Defect formation energy and maximum shift of a host atom of point defects in crystals that contain gallium, calculated values

Using GPAW 26.7.0 at the PBE+D3(BJ) level, I obtained the defect formation energy and maximum shift of a host atom of 9 point defects in crystals that contain gallium, as listed below.

```
crystal,crystal structure,defect,defect formation energy (eV),max. shift of a host atom (Å)
Ga8TeSe7,P3m1,"Se vacancy (site 5 of 7), cell of 47 atoms",2.95,0.4
Ga8Se7S,P3m1,"Se vacancy (site 7 of 7), cell of 47 atoms",2.77,0.4
Ga2TeSe,P3m1,"Ga interstitial, cell of 49 atoms",1.27,0.2
GaTe,P6_3/mmc,"Ga interstitial, cell of 33 atoms",1.01,0.2
Ga4TeSe3,P3m1,"Te-on-Se antisite (site 3 of 3), cell of 32 atoms",0.55,0.1
Ga4Te3Se,P3m1,"Te-on-Se antisite, cell of 32 atoms",0.37,0.1
GaTlGe2Te2,R3m,"Ge-on-Tl antisite, cell of 24 atoms",0.07,0.2
Ga5In3Te3Se5,P3m1,"In-on-Ga antisite (site 2 of 5), cell of 48 atoms",0.06,0.1
GaInTeSe,P3m1,"Se-on-Te antisite (next to 3 Ga), cell of 32 atoms",-0.42,0.1
```

The defect formation energy ranges from -0.42 eV for the Se-on-Te antisite in GaInTeSe up to 2.95 eV for the Se vacancy in Ga8TeSe7. In most cases, the crystal with the higher defect formation energy also has the larger maximum shift of a host atom. The tendency does not hold for the Te-on-Se antisite in Ga4TeSe3 and the Ge-on-Tl antisite in GaTlGe2Te2: although the defect formation energy of the Te-on-Se antisite in Ga4TeSe3 (0.55 eV) is higher than that of the Ge-on-Tl antisite in GaTlGe2Te2 (0.07 eV), the maximum shift of a host atom of the Te-on-Se antisite in Ga4TeSe3 (0.1 Å) is smaller than that of the Ge-on-Tl antisite in GaTlGe2Te2 (0.2 Å).